**Density of states near the Fermi level and Fermi velocity of crystals of space group P4/mmm, calculated**

We calculated density of states near the Fermi level and Fermi velocity for 12 crystals of space group P4/mmm. The runs used WC in FLEUR MaX-R8.1. Results are in the table. Geometry relaxation was done with a different method, LDA, before these calculations. Mean atomic mass is included for reference. It is derived from the formula alone.

| crystal | DOS within 0.2 eV of the Fermi level (states/eV per atom) | mean atomic mass (u) | mean Fermi velocity (×10⁵ m/s) |
|---|---|---|---|
| HfTa2Fe | 0.83 | 149.06 | 3.9 |
| AlCuPt2 | 0.18 | 120.17 | 6.0 |
| Zr2HfFe | 1.15 | 104.20 | 3.1 |
| In2CoNi | 0.55 | 86.82 | 4.7 |
| HfTi2Fe | 1.04 | 82.52 | 3.0 |
| Sc2HfFe | 1.01 | 81.06 | 2.6 |
| MnRh | 1.00 | 78.92 | 4.9 |
| Al2CoIr | 0.36 | 76.28 | 3.5 |
| Fe2CoNi | 1.41 | 57.33 | 2.4 |
| SeS | 0.48 | 55.52 | 14.6 |
| Al2CoRu | 0.55 | 53.49 | 3.9 |
| Al2CoCu | 0.46 | 44.11 | 4.5 |

The density of states near the Fermi level of Fe2CoNi is the highest in the set (1.41 states/eV per atom). The density of states near the Fermi level of AlCuPt2 is the lowest (0.18 states/eV per atom). In most cases, a higher density of states near the Fermi level goes with a lower Fermi velocity. MnRh and Al2CoIr go against this. MnRh has the higher density of states near the Fermi level (1.00 states/eV per atom against 0.36 states/eV per atom), yet its Fermi velocity is higher: 4.9 ×10⁵ m/s against 3.5 ×10⁵ m/s. For crystals that contain iron (5 of them), the average density of states near the Fermi level is 1.09 states/eV per atom. For the others it is 0.51 states/eV per atom.